The following table gives calculated net spin moments per atom for 17 crystals that contain oxygen. The calculations used LDA and were carried out in Quantum ESPRESSO. Structural relaxation was done separately, with r2SCAN, ahead of the calculations reported here. Do not count the mean atomic mass among the computed results. It is fixed by the formula.

```
crystal             net moment per atom (μB)  mean atomic mass (u)
FeO (rock salt)                        2.000                 35.92
VCrO3 (R3c)                            0.996                 30.19
InFeO3 (R3c)                           0.954                 43.73
La2MnNiO6 (Fm-3m)                      0.494                 48.74
MoO2 (rutile)                          0.452                 42.65
CoWPb2O6 (Fm-3m)                       0.300                 75.32
Ba2LaRuO6 (R-3)                        0.296                 61.06
HfTa2VO8 (C222)                        0.217                 59.94
Sr2HfFeO6 (Fm-3m)                      0.200                 50.56
BaLa2FeO6 (R-3)                        0.200                 56.70
CrNO4 (Cmcm)                           0.167                 21.67
Sr2VO4 (I4/mmm)                        0.112                 41.45
HfTi2WO8 (Imm2)                        0.100                 48.84
Hf3VO8 (Cm)                            0.083                 59.53
HfTi2VO8 (Cm)                          0.083                 37.76
HfTi2VO8 (C222)                        0.082                 37.76
Ba2HfRuO6 (P4/mmm)                     0.050                 65.02
```

Of the crystals listed, FeO has the largest net spin moment per atom (2.000 μB) and Ba2HfRuO6 has the smallest net spin moment per atom (0.050 μB). In this table, net spin moment per atom and mean atomic mass show no clear relation to each other. Although the net spin moment per atom of Hf3VO8 (0.083 μB) almost matches that of HfTi2VO8 (C222) (0.082 μB), the mean atomic mass does not: 59.53 u against 37.76 u. Group the rows into the 4 crystals that contain iron and the rest. The first group has a mean net spin moment per atom of 0.839 μB, the second a mean of 0.264 μB.